Point defects in crystals that contain carbon: change in volume per atom, maximum gap near the Fermi level and distance to the site's neighbours

Table of change in volume per atom, maximum gap near the Fermi level and distance to the site's neighbours for 11 point defects in crystals that contain carbon. The calculations were done in tblite with GFN1-xTB.

| crystal | crystal structure | defect | change in volume (%) | max. gap near the Fermi level (eV) | mean distance to neighbours (Å) |
|---|---|---|---|---|---|
| C | diamond | B-doped, cell of 32 atoms | 0.928 | 5.91 | 1.589 |
| SiC7 | P-42m | Ge-doped, −1% biaxial strain in the (001) plane, cell of 32 atoms | 0.341 | 4.54 | 1.825 |
| GeC7 | P-43m | P-doped, cell of 64 atoms | -0.435 | 4.21 | 1.737 |
| GeC | P6_3mc | B-doped, cell of 36 atoms | -3.033 | 3.00 | 1.750 |
| Si5SnC6 | Cm | B-doped, cell of 36 atoms | -2.259 | 2.48 | 1.777 |
| SiC | wurtzite | Al-doped, −0.75% biaxial strain in the (0001) plane, cell of 36 atoms | 0.574 | 2.21 | 2.041 |
| Si3C5 | P-43m | B-doped, cell of 32 atoms | -2.862 | 1.91 | 1.751 |
| Si3SnC4 | R3m | Bi-doped, cell of 32 atoms | 1.755 | 1.45 | 2.167 |
| Si4SnC5 | R3m | Bi-doped, cell of 40 atoms | 1.945 | 1.45 | 2.169 |
| SiC5 | P3m1 | Al-doped, +0.75% biaxial strain in the (0001) plane, cell of 54 atoms | 1.739 | 1.36 | 1.894 |
| Si7SnC8 | R3m | 12.5% B | 2.404 | 0.36 | 2.047 |

Of all crystals in the table, Si7SnC8 with 12.5% B has the largest change in volume per atom (2.404 %) and B-doped GeC the smallest change in volume per atom (-3.033 %). On the whole, crystals with a larger distance to the site's neighbours also have a larger change in volume per atom, though not every pair follows this.

Compare B-doped Si5SnC6 with B-doped C: distance to the site's neighbours is 1.777 Å and 1.589 Å, change in volume per atom is -2.259 % and 0.928 %. So B-doped Si5SnC6 has the larger distance to the site's neighbours but the smaller change in volume per atom. Likewise for B-doped Si3C5 and P-doped GeC7: with 1.751 Å against 1.737 Å, B-doped Si3C5 has the larger distance to the site's neighbours, yet B-doped Si3C5 is the one whose change in volume per atom is smaller (-2.862 % vs. -0.435 %). With distance to the site's neighbours values of 1.737 Å and 1.750 Å, P-doped GeC7 and B-doped GeC are almost level, yet their changes in volume per atom differ clearly (-0.435 % against -3.033 %).